For 7 single layers, the mean nearest-neighbour distance and band gap were calculated with revPBE+D3(BJ), using CP2K 2026.2, and are summarised in the table.

```
crystal,mean nearest-neighbour distance (Å),band gap (eV)
C,1.42,0.00
Si,2.23,0.00
Zn2GeP2Cl2,2.29,1.17
AgBiP2Se6,2.34,1.40
Ge,2.36,0.00
CdCl2,2.66,4.08
CdBr2,2.80,3.42
```

A general tendency is seen: as the mean nearest-neighbour distance becomes larger, the band gap mostly becomes larger too. One departure from this is found for Ge compared with Zn2GeP2Cl2. The mean nearest-neighbour distance is larger for Ge (2.36 Å against 2.29 Å), but the band gap is smaller (0.00 eV against 1.17 eV).